**Lattice parameter a, longitudinal speed of sound and band gap of crystals of space group Pm-3m that contain sulfur**

Calculated values (r2SCAN, VASP) of the lattice parameter a, longitudinal speed of sound and band gap are listed for 7 crystals of space group Pm-3m that contain sulfur.

<table>
<tr><th>crystal</th><th>a (Å)</th><th>longitudinal speed of sound (km/s)</th><th>band gap (eV)</th></tr>
<tr><td>Sc3MnS4</td><td>5.21</td><td>6.866</td><td>0.0</td></tr>
<tr><td>Ca4SeS3</td><td>5.76</td><td>6.237</td><td>2.7</td></tr>
<tr><td>K3SF</td><td>5.02</td><td>4.753</td><td>3.1</td></tr>
<tr><td>Sn3PbS4</td><td>5.85</td><td>4.223</td><td>0.0</td></tr>
<tr><td>K8SeS3</td><td>7.48</td><td>4.085</td><td>2.7</td></tr>
<tr><td>SrPb3S4</td><td>5.99</td><td>3.906</td><td>0.8</td></tr>
<tr><td>K8Se3S</td><td>7.61</td><td>3.717</td><td>2.6</td></tr>
</table>

- Of all entries, Sc3MnS4 has the highest longitudinal speed of sound and K8Se3S the lowest: 6.866 km/s and 3.717 km/s.
- Longitudinal speed of sound and lattice parameter a mostly run opposite: a higher longitudinal speed of sound usually means a smaller lattice parameter a.
- This does not hold for Sc3MnS4 and K3SF. The longitudinal speed of sound of Sc3MnS4, 6.866 km/s, exceeds the 4.753 km/s of K3SF, but the lattice parameter a of Sc3MnS4 is larger: 5.21 Å against 5.02 Å.
- Of the crystals, 3 contain potassium. Their mean longitudinal speed of sound is 4.185 km/s, against 5.308 km/s for the others.